Computed density of states near the Fermi level and work function for films with (001) faces

The table lists the calculated density of states near the Fermi level and work function of 8 films with (001) faces, obtained with r2SCAN in GPAW 26.7.0. Structural relaxation was carried out beforehand with PBE.

```json
[
  {"crystal": "Au(001)", "crystal structure": "–", "film": "10 Å, Au at the surface", "DOS within 0.2 eV of the Fermi level (states/eV per atom)": 0.29, "work function (eV)": 5.077},
  {"crystal": "SiC(001)", "crystal structure": "rock salt", "film": "12.2 Å", "DOS within 0.2 eV of the Fermi level (states/eV per atom)": 0.21, "work function (eV)": 4.634},
  {"crystal": "WSi2(001)", "crystal structure": "I4/mmm", "film": "15.6 Å", "DOS within 0.2 eV of the Fermi level (states/eV per atom)": 0.27, "work function (eV)": 4.608},
  {"crystal": "AlNi(001)", "crystal structure": "P2_13", "film": "11.6 Å", "DOS within 0.2 eV of the Fermi level (states/eV per atom)": 0.31, "work function (eV)": 4.395},
  {"crystal": "ZrSi2(001)", "crystal structure": "Cmcm", "film": "9.2 Å", "DOS within 0.2 eV of the Fermi level (states/eV per atom)": 0.37, "work function (eV)": 4.346},
  {"crystal": "Al2CuAg2(001)", "crystal structure": "–", "film": "9 Å, Ag at the surface", "DOS within 0.2 eV of the Fermi level (states/eV per atom)": 0.29, "work function (eV)": 4.204},
  {"crystal": "In(001)", "crystal structure": "bcc", "film": "13.3 Å", "DOS within 0.2 eV of the Fermi level (states/eV per atom)": 0.60, "work function (eV)": 3.913},
  {"crystal": "ZrC(001)", "crystal structure": "rock salt", "film": "7.1 Å", "DOS within 0.2 eV of the Fermi level (states/eV per atom)": 0.15, "work function (eV)": 3.778}
]
```

No clear relation between work function and density of states near the Fermi level appears in these data. In(001) has the highest density of states near the Fermi level in the table (0.60 states/eV per atom), and ZrC(001) has the lowest density of states near the Fermi level (0.15 states/eV per atom).